# Calculated lattice parameter c and mean nearest-neighbour distance for crystals of space group P312 that contain tungsten

The table lists 7 crystals of space group P312 that contain tungsten with their lattice parameter c and mean nearest-neighbour distance. We calculated these values with PET-OMat-S, using UPET. The mean atomic mass is not a computed result. It follows directly from the chemical formula.

| crystal | c (Å) | mean atomic mass (u) | mean nearest-neighbour distance (Å) |
|---|---|---|---|
| BaWMoO6 | 5.760 | 57.01 | 2.0575 |
| Al7Pt3WMo | 8.599 | 87.83 | 2.7013 |
| Al10NiW | 8.902 | 42.70 | 2.7389 |
| Al10WMo | 8.912 | 45.80 | 2.7573 |
| TaAl10W | 8.997 | 52.88 | 2.7707 |
| TiAl10W | 8.982 | 41.79 | 2.7715 |
| NbAl10W | 9.007 | 45.55 | 2.7718 |

We observe a positive trend between the lattice parameter c and the mean nearest-neighbour distance. Exceptions may occur. An exception appears for TaAl10W and TiAl10W. Their lattice parameters c are 8.997 Å and 8.982 Å, so the lattice parameter c of TaAl10W is larger. Their mean nearest-neighbour distances are 2.7707 Å and 2.7715 Å, so the mean nearest-neighbour distance of TaAl10W is smaller.